## Degree of spin polarisation near the Fermi level, maximum atomic spin moment and Fermi velocity for a set of crystals that contain palladium

Below are calculated degree of spin polarisation near the Fermi level, maximum atomic spin moment and Fermi velocity for 21 crystals that contain palladium. The calculations used r2SCAN and ran in VASP.

```
crystal	degree of spin polarisation (%)	max. spin moment of an atom (μB)	mean Fermi velocity (×10⁵ m/s)
MnPd2Sn (Heusler)	9.26	4.18	8.31
Mn2CoPd (P4/mmm)	26.33	3.73	5.61
FeCoPdPt (Pmmm)	43.28	3.33	5.23
NiPd (R-3m)	49.52	0.99	4.98
MnNiPdPt (P2/m)	44.23	4.03	4.90
CoPd (P4/mmm)	66.85	2.14	4.32
FeNiPdPt (P2/m)	58.39	3.30	4.04
FeCo2Pd (I4/mmm)	63.77	3.04	3.96
CoNiPdPt (P2/m)	62.55	2.15	3.72
CoPd (WC type)	73.47	2.11	3.66
Ni3Pd (Fm-3m)	72.23	0.77	3.59
CoNi2Pd (F-43m)	73.00	2.16	3.52
Co2PdGe (Heusler)	56.35	1.56	3.39
CrNiPdPt (P2/m)	24.00	3.46	3.35
MnFePdPt (P4mm)	64.98	4.12	3.33
MnPdO2 (R-3m)	43.15	3.70	3.07
NiPd3 (Cu3Au type)	67.52	1.03	2.95
Ni3Pd (Cu3Au type)	77.79	0.83	2.88
NiPd (P-3m1)	77.51	0.87	2.38
FeCoPd2 (Heusler)	89.44	3.35	1.98
PdMoSi (half-Heusler)	91.70	1.74	1.94
```

- MnPd2Sn has the highest Fermi velocity in the table, at 8.31 ×10⁵ m/s. PdMoSi has the lowest, at 1.94 ×10⁵ m/s.
- Sort the crystals by Fermi velocity, and the degree of spin polarisation near the Fermi level mostly falls as you go.
- The tendency does not hold for CoPd (P4/mmm) and MnPdO2. With 4.32 ×10⁵ m/s against 3.07 ×10⁵ m/s, CoPd (P4/mmm) has the higher Fermi velocity, but with 66.85 % against 43.15 %, its degree of spin polarisation near the Fermi level is higher.
- CrNiPdPt and MnFePdPt nearly match in Fermi velocity (3.35 ×10⁵ m/s and 3.33 ×10⁵ m/s). Their degree of spin polarisation near the Fermi level values, 24.00 % and 64.98 %, are far apart.
- The 5 crystals that contain manganese have a mean Fermi velocity of 5.04 ×10⁵ m/s. The others average 3.49 ×10⁵ m/s.